**Crystals that contain oxygen compared by density and band gap**

None of the numbers in this table were measured. They are the density and band gap of 11 crystals that contain oxygen, computed with B3PW91 in VASP. Only the mean atomic mass does not come from the calculations, since it is determined by the formula.

| crystal | structure | density (g/cm³) | band gap (eV) | mean atomic mass (u) |
|---|---|---|---|---|
| ScAgO2 | R-3m | 5.49 | 3.89 | 46.2 |
| LaSO | Cmce | 5.31 | 2.96 | 62.3 |
| BaSiO3 | cubic perovskite | 6.52 | 3.47 | 42.7 |
| HfSiO4 | I4_1/amd | 6.99 | 7.46 | 45.1 |
| Al3InO4 | Amm2 | 3.84 | 3.54 | 32.5 |
| YAgO2 | R-3m | 5.73 | 4.17 | 57.2 |
| SrO | zinc blende | 3.91 | 4.22 | 51.8 |
| AlO | I4/mmm | 2.80 | 4.14 | 21.5 |
| SrO | rock salt | 4.98 | 5.08 | 51.8 |
| SiPbO3 | cubic perovskite | 9.19 | 3.13 | 56.7 |
| SrSiO3 | cubic perovskite | 5.53 | 4.90 | 32.7 |

The band gap ranges from 2.96 eV for LaSO up to 7.46 eV for HfSiO4. Among these crystals, no consistent link between the band gap and the mean atomic mass stands out. Compare YAgO2 and AlO. Their band gap hardly differs, at 4.17 eV and 4.14 eV, while their mean atomic mass is clearly apart, at 57.2 u and 21.5 u.